# Band gap and effective hole mass for a set of crystals that contain cadmium

The following values of the band gap and effective hole mass refer to 16 crystals that contain cadmium and were obtained from PBE calculations performed with the unnamed code.

```
crystal          structure  band gap (eV)  hole mass (mₑ)
Zn3CdO4                 Pm            0.3           0.250
Rb2Cd2I3Cl3          P-4m2            0.4           0.632
Cr2CdS4             spinel            0.5           1.689
CdP                   Pbca            0.5           0.369
CdPbTe2              P-4m2            0.6           0.557
ZnCd5Se6                R3            0.6           0.185
CdRh2O4             spinel            0.8           2.518
Cd4SiGeSn2O12          R-3            0.9           2.187
Mg2Cd4Se5S            P3m1            1.0           0.345
CdS            zinc blende            1.0           0.290
CdS                   P3m1            1.1           0.302
Zn3Cd2Se2S3             Cm            1.2           0.271
TiCd2O4               Pbam            1.5           1.206
Ca2ZnCdO4               Cm            1.6           1.020
Mg3CdO4                 Pm            1.8           1.238
CsLiCdF4            P4/mmm            3.2           1.633
```

The values of the band gap and of the effective hole mass appear largely unrelated in the present selection. Among the crystals listed, CdRh2O4 has the largest effective hole mass, at 2.518 mₑ, and ZnCd5Se6 the smallest, at 0.185 mₑ. For the subset of 3 crystals that contain selenium, the average effective hole mass amounts to 0.267 mₑ, whereas the other crystals give an average of 1.069 mₑ.